Below are surface energy and mean nearest-neighbour distance of 11 films with (0001) faces. All values come from SevenNet-0 calculations run in SevenNet 0.13.0.

| crystal | crystal structure | film | surface energy (J/m²) | mean nearest-neighbour distance (Å) |
|---|---|---|---|---|
| Na(0001) | hcp | 15.5 Å | 0.1 | 3.7139 |
| Au(0001) | hcp | 12.2 Å | 0.7 | 2.9386 |
| Gd2O3(0001) | P-3m1 | 5.8 Å | 0.8 | 2.3241 |
| Sc3Al(0001) | P6_3/mmc | 9.9 Å | 1.1 | 3.0469 |
| WSi2(0001) | P6_422 | 6.6 Å | 1.2 | 2.5306 |
| Al3Pd2(0001) | P-3m1 | 10.4 Å | 1.2 | 2.5464 |
| Cu(0001) | hcp | 22.7 Å | 1.3 | 2.5551 |
| Zr(0001) | P6/mmm | 8.3 Å | 1.5 | 2.8927 |
| Co3Ru(0001) | P6_3/mmc | 6.0 Å | 2.0 | 2.5011 |
| SiO2(0001) | P3_221 | 7.4 Å | 2.2 | 1.5928 |
| Si3N4(0001) | P6_3/m | 4.4 Å | 2.7 | 1.6744 |

Na(0001) has the largest mean nearest-neighbour distance (3.7139 Å), SiO2(0001) the smallest (1.5928 Å). As a rule, though not without exceptions, a crystal with a higher surface energy has a smaller mean nearest-neighbour distance. Not every pair follows this. For Zr(0001) the surface energy is 1.5 J/m², for Gd2O3(0001) it is 0.8 J/m², yet the mean nearest-neighbour distance of Zr(0001), at 2.8927 Å, is larger than the 2.3241 Å of Gd2O3(0001).